# A table of effective hole mass and band gap for crystals of space group Cm that contain selenium

The table below lists the effective hole mass and band gap of 9 crystals of space group Cm that contain selenium. All values were calculated with rev-vdW-DF2 in VASP.

| crystal | hole mass (mₑ) | band gap (eV) |
|---|---|---|
| MgPbSe2 | 0.175 | 0.617 |
| In4Sb4Se3S | 0.548 | 0.757 |
| Al3PSeS2 | 0.932 | 1.384 |
| In6TeSe2S3 | 0.121 | 0.316 |
| WMo3Te6Se2 | 1.989 | 0.662 |
| Mo2SeS3 | 0.818 | 0.807 |
| Ga2SeS | 0.337 | 0.887 |
| W4SeS7 | 0.721 | 0.943 |
| Ge6Sn2Se7S | 0.303 | 0.589 |

Among these crystals, the band gap is largest for Al3PSeS2 and smallest for In6TeSe2S3, with values of 1.384 eV and 0.316 eV respectively. The table suggests a connection between band gap and effective hole mass. Crystals with a larger band gap usually show a larger effective hole mass as well. The trend does not hold for Ga2SeS and WMo3Te6Se2. Although the band gap of Ga2SeS is larger (0.887 eV compared with 0.662 eV), its effective hole mass of 0.337 mₑ is smaller than the 1.989 mₑ of WMo3Te6Se2.